Calculated outward shift of the neighbours, maximum shift of a host atom, maximum gap near the Fermi level and defect formation energy for point defects in crystals that contain selenium

Here are 8 point defects in crystals that contain selenium. The outward shift of the neighbours, maximum shift of a host atom, maximum gap near the Fermi level and defect formation energy in each row come from PBE+D3(BJ) calculations run in VASP.

| crystal | crystal structure | defect | mean outward shift of neighbours (Å) | max. shift of a host atom (Å) | max. gap near the Fermi level (eV) | defect formation energy (eV) |
|---|---|---|---|---|---|---|
| MoSeS | P3m1 | Se vacancy (site 4 of 4), cell of 35 atoms | -0.029 | 0.04 | 0.205 | 2.8 |
| Bi2Sb2Te3Se3 | R3m | Bi-on-Sb antisite (site 1 of 2), cell of 30 atoms | 0.050 | 0.07 | 0.243 | -0.3 |
| ZrHfSeS3 | P3m1 | Hf vacancy (next to 6 S), cell of 35 atoms | -0.245 | 0.94 | 0.359 | 7.3 |
| Sb2TeSe2 | R3m | Se vacancy (6-fold site), cell of 34 atoms | -0.141 | 0.34 | 0.405 | 1.9 |
| In4Se3S | P3m1 | S-on-Se antisite (site 2 of 3), cell of 32 atoms | -0.032 | 0.03 | 0.439 | -0.2 |
| Ga2In2Se3S | P3m1 | Se-on-S antisite, cell of 32 atoms | 0.045 | 0.05 | 0.529 | 0.2 |
| WMoSe4 | P-6m2 | Se vacancy (next to 3 W), −1.6% biaxial strain in the (0001) plane, cell of 23 atoms | -0.078 | 0.10 | 0.675 | 2.9 |
| W4TeSe7 | Pm | Te-on-Se antisite (site 7 of 7), cell of 24 atoms | 0.044 | 0.07 | 0.691 | 0.8 |

The outward shift of the neighbours ranges from -0.245 Å for the Hf vacancy in ZrHfSeS3 up to 0.050 Å for the Bi-on-Sb antisite in Bi2Sb2Te3Se3. Crystals with a larger outward shift of the neighbours mostly have a lower defect formation energy. Compare the Te-on-Se antisite in W4TeSe7 and the S-on-Se antisite in In4Se3S. The outward shift of the neighbours of the Te-on-Se antisite in W4TeSe7 is larger, 0.044 Å against -0.032 Å, but its defect formation energy is higher: 0.8 eV against -0.2 eV. These are neutral defects. Atoms removed or added are exchanged with the pure elements.